Here we look at 12 crystals that contain zirconium. The table shows their densities of states near the Fermi level. We calculated these values with PBE, using CP2K 2026.2. The crystal structures were relaxed before these calculations. This was done with another method, PBEsol. The column with the mean atomic mass needs no calculation. You can get it from the formula alone.

| crystal | structure | DOS within 0.2 eV of the Fermi level (states/eV per atom) | mean atomic mass (u) |
|---|---|---|---|
| Li2ZrMoO4 | P-6m2 | 0.582 | 33.1 |
| ZrTiV2N4 | Pmm2 | 0.613 | 37.1 |
| ZrTi2N3 | P-3m1 | 0.358 | 38.2 |
| ZrSi3Ge2C2 | R3m | 0.372 | 43.1 |
| BaCaZrNbO6 | F-43m | 0.203 | 45.8 |
| ZrPdSi4 | Amm2 | 0.508 | 51.7 |
| Zr3Mo2N5 | R-3m | 0.485 | 53.6 |
| Sr2ZrTaO6 | P4/mmm | 0.173 | 54.3 |
| ZrHfN2 | Pmmn | 0.262 | 74.4 |
| Sr3Zr3In2N2 | P-4m2 | 0.545 | 79.4 |
| ZrHf4C5 | C2/m | 0.137 | 86.5 |
| Zr3Hf2In | P-6m2 | 0.858 | 124.2 |

Let us start with the density of states near the Fermi level. Zr3Hf2In has the highest density of states near the Fermi level in the table, at 0.858 states/eV per atom. ZrHf4C5 has the lowest, at 0.137 states/eV per atom. Does the mean atomic mass depend on the density of states near the Fermi level here? The table gives no clear sign of it.